# Crystals of two elements: cohesive energies

This entry holds the cohesive energies of 9 crystals of two elements, as calculated with PBE in the unnamed code. The mean atomic mass needs no calculation, since it follows from the formula of each crystal.

| crystal | mean atomic mass (u) | cohesive energy (eV/atom) |
|---|---|---|
| ZrAu2 (I4/mmm) | 161.7 | 4.7 |
| AlIr (CsCl type) | 109.6 | 6.3 |
| ZrRu (CsCl type) | 96.1 | 7.1 |
| InAs (Fm-3m) | 94.9 | 2.7 |
| GaAs (Pa-3) | 72.3 | 3.0 |
| CdS (Fm-3m) | 72.2 | 2.4 |
| Zr2Si (I4/mcm) | 70.2 | 6.4 |
| ZnS (P6_3mc) | 48.7 | 2.9 |
| BSi (P6_3mc) | 19.4 | 5.0 |

The cohesive energy is highest for ZrRu, with 7.1 eV/atom, and lowest for CdS, with 2.4 eV/atom. In this table I see no clear relation between cohesive energy and mean atomic mass. Averaged over the 3 crystals that contain zirconium, the cohesive energy is 6.1 eV/atom. For the rest it is 3.7 eV/atom.